Computed mean nearest-neighbour distance and density of crystals of space group Amm2

For 15 crystals of space group Amm2, the mean nearest-neighbour distance and density given here were computed with r2SCAN, using the unnamed code.

| crystal | mean nearest-neighbour distance (Å) | density (g/cm³) |
|---|---|---|
| CaMg5GeSnO2 | 2.320 | 3.84 |
| Mg3ZnIn2 | 2.993 | 4.70 |
| Al3InSbAs2P | 2.613 | 5.13 |
| In8Ge2Sb4SeS | 2.691 | 5.39 |
| InAlSb2 | 2.859 | 5.89 |
| Si5Pb3 | 2.503 | 5.90 |
| SrCaHf2O6 | 2.117 | 6.93 |
| Ti3Cd2Ni3Si | 2.451 | 7.19 |
| HfWO5 | 1.904 | 7.44 |
| Al6Cu3IrRu4 | 2.524 | 8.57 |
| Ni2CuSn | 2.544 | 9.61 |
| Al4CoNiPt2 | 2.504 | 9.77 |
| WMoSiGe3 | 2.639 | 9.95 |
| Th3AlGa2Rh3 | 2.783 | 10.61 |
| VW2N3 | 2.134 | 13.19 |

No consistent pattern links the mean nearest-neighbour distance to the density among these crystals. Of the crystals in the table, VW2N3 has the highest density, at 13.19 g/cm³, and CaMg5GeSnO2 has the lowest, at 3.84 g/cm³. The 3 crystals that contain tungsten have a mean density of 10.19 g/cm³, while the remaining ones average 6.96 g/cm³. Calculations of this kind do not show whether all of these crystals can actually be made, and some of them exist only on paper.